Listed here are the band gap on the k-point mesh and maximum atomic spin moment of 14 crystals that contain iron, as obtained from r2SCAN calculations run in VASP 6.6.1. The crystal structures had been relaxed with PBE+U before these calculations. Zero stands for any gap under 0.1 eV. Unlike the other columns, the mean atomic mass is taken from the formula, not from the calculations.

```
crystal      structure  mean atomic mass (u)  gap on the k-point mesh (eV)  max. spin moment of an atom (μB)
Li4Fe3NiO8        R-3m                 23.87                           0.0                              4.04
Rb4ZnFe3F12       R-3m                 40.14                           0.0                              3.70
Cr3FeO7            R-3                 29.44                           0.0                              3.97
Cs2Li4Fe2O5     P2_1/c                 37.33                           1.9                              3.46
Li3V4FeO12          C2                 23.62                           0.5                              4.06
BaLiFeF6         P-31c                 34.90                           2.8                              4.29
Ca3FeF8           Cmcm                 27.34                           1.2                              3.72
Ca4Fe6ReO16       Fmm2                 34.73                           0.6                              3.98
Mg2Nb2FeO8        C2/c                 32.17                           0.6                              3.66
CaFeF4          I4/mcm                 28.65                           1.1                              3.70
FeMoPb2O6         C2/m                 66.22                           0.0                              3.99
SrFeNiF7            C2                 33.51                           1.5                              4.26
Cr3AlFe2O8          C2                 30.19                           0.7                              3.58
KFeNiF6           C2/c                 29.74                           1.2                              4.26
```

We see no clear connection between the band gap on the k-point mesh and the maximum atomic spin moment of these crystals.